Table of lattice parameter a and elastic constant C44 for crystals with the half-Heusler structure

Calculations with PET-OMAD-S in UPET gave the lattice parameter a and elastic constant C44 of 10 crystals with the half-Heusler structure, which are collected in this table.

```
crystal	a (Å)	C44 (GPa)
HfPtSi	6.04	70.1
TaFeSb	5.89	61.8
NbFeSb	5.89	55.8
ScAgSn	6.42	46.1
NbRhPb	6.21	43.2
YPdBi	6.63	42.6
LuPdSb	6.45	39.6
LiCdBi	6.80	22.6
InTlPt	6.46	18.6
CaAuAs	6.48	15.9
```

The highest elastic constant C44 in the table, 70.1 GPa, was found for HfPtSi. The lowest, 15.9 GPa, was found for CaAuAs. In most cases, a higher elastic constant C44 went with a smaller lattice parameter a. YPdBi and InTlPt went against this. With an elastic constant C44 of 42.6 GPa, YPdBi exceeded InTlPt, at 18.6 GPa, yet the lattice parameter a of YPdBi was 6.63 Å and thus larger than the 6.46 Å of InTlPt.